The elastic constant C33, lattice parameter a and elastic constant C13 shown below for 6 crystals of space group R3c were calculated with CHGNet 0.3.0, with every run done in the chgnet package.

```json
[
  {"crystal": "LiTaO3", "C33 (GPa)": 211.50, "a (Å)": 5.210, "C13 (GPa)": 75.19},
  {"crystal": "FeSbO3", "C33 (GPa)": 87.31, "a (Å)": 5.614, "C13 (GPa)": 35.49},
  {"crystal": "LiNbO3", "C33 (GPa)": 171.28, "a (Å)": 5.229, "C13 (GPa)": 61.58},
  {"crystal": "AlFeO3", "C33 (GPa)": 245.36, "a (Å)": 4.987, "C13 (GPa)": 93.37},
  {"crystal": "VInO3", "C33 (GPa)": 157.73, "a (Å)": 5.395, "C13 (GPa)": 117.02},
  {"crystal": "ScInO3", "C33 (GPa)": 177.06, "a (Å)": 5.464, "C13 (GPa)": 100.32}
]
```

In this set, a higher elastic constant C33 generally comes with a smaller lattice parameter a, although the relation is not strict. Compare ScInO3 and LiNbO3. The elastic constant C33 of ScInO3 (177.06 GPa) is higher than that of LiNbO3 (171.28 GPa), but the lattice parameter a of ScInO3 (5.464 Å) is larger than that of LiNbO3 (5.229 Å). The largest lattice parameter a in the table, 5.614 Å, is found for FeSbO3. At the other end, AlFeO3 has the smallest lattice parameter a, 4.987 Å.